## Nitrogen interstitials: defect formation energy and maximum shift of a host atom

The table below lists the defect formation energy and maximum shift of a host atom of 11 nitrogen interstitials. All values were calculated with PET-OMat-S in UPET.

| crystal | crystal structure | defect | defect formation energy (eV) | max. shift of a host atom (Å) |
|---|---|---|---|---|
| AlIn3N4 | P3m1 | N interstitial, cell of 33 atoms | 2.365 | 0.7 |
| YAl4GaN6 | Cm | N interstitial, cell of 37 atoms | 2.949 | 0.6 |
| NiSi | P2_13 | N interstitial, cell of 33 atoms | 1.196 | 0.6 |
| Ge2SiN4 | I-42d | N interstitial, cell of 29 atoms | 4.247 | 0.6 |
| Ru3OsB8 | Amm2 | N interstitial, cell of 37 atoms | 3.066 | 0.5 |
| Zr3Si3N8 | R3 | N interstitial, cell of 29 atoms | 2.565 | 0.3 |
| NbC | I4/mmm | N interstitial, +1.6% biaxial strain in the (001) plane, cell of 33 atoms | 3.496 | 0.3 |
| Sc3Al2InN6 | P4mm | N interstitial, cell of 49 atoms | 5.719 | 0.2 |
| TaNbCN | R3m | N interstitial, cell of 29 atoms | 3.250 | 0.2 |
| Ta2NbAl9 | C2/m | N interstitial, cell of 37 atoms | 0.592 | 0.2 |
| Ti3Al | P6_3/mmc | N interstitial, cell of 25 atoms | −3.942 | 0.1 |

Of all the crystals in the table, the N interstitial in Sc3Al2InN6 has the highest defect formation energy, at 5.719 eV, and the N interstitial in Ti3Al has the lowest defect formation energy, at −3.942 eV. If we compare the defect formation energy with the maximum shift of a host atom, no clear pattern appears. Knowing one of them here does not tell us much about the other.

The defects here are neutral, and their energies are given for atoms exchanged with the pure elements.